Calculated mean nearest-neighbour distance and density for crystals that contain germanium

Here are 15 crystals that contain germanium with their mean nearest-neighbour distance and density. The values come from MACE-MPA-0 calculations run in MACE 0.3.16. No calculation is behind the mean atomic mass. It is read off the formula.

```
crystal,mean nearest-neighbour distance (Å),density (g/cm³),mean atomic mass (u)
HfSi2GeSn2N8 (Cm),1.915,6.954,47
CoNiGe4 (R-3m),2.458,7.275,68
Co2Ni6Si3Ge (P3m1),2.335,7.832,52
Ni2PdPtSi2Ge2 (Pm),2.371,8.973,78
Pd2Pt2SiGe (P-6m2),2.569,13.095,117
GeSnSe4 (P2_1/c),2.562,5.119,85
RuGePb2O6 (I4/m),2.091,9.171,68
Si4GeSn3 (P-43m),2.511,4.325,68
GeSn3Se4 (Imma),2.810,5.710,93
MgGeAs2 (I-42d),2.517,3.996,62
TiBe2GeO6 (R3),1.667,4.018,23
PdSiGe (P4/nmm),2.566,6.854,69
SiGeO4 (P312),1.656,2.648,27
TiGe2 (Fddd),2.648,6.661,64
Si5Ge (P-3m1),2.382,2.809,36
```

GeSn3Se4 has the largest mean nearest-neighbour distance in the table at 2.810 Å, and SiGeO4 the smallest at 1.656 Å. Crystals with a larger mean nearest-neighbour distance mostly have a higher mean atomic mass as well, though not in every case. TiGe2 and Ni2PdPtSi2Ge2 go against this. TiGe2 has the larger mean nearest-neighbour distance of the two (2.648 Å against 2.371 Å), yet its mean atomic mass is lower: 64 u against 78 u. Ni2PdPtSi2Ge2 and Si5Ge have nearly the same mean nearest-neighbour distance (2.371 Å and 2.382 Å) but clearly different values of mean atomic mass: 78 u and 36 u.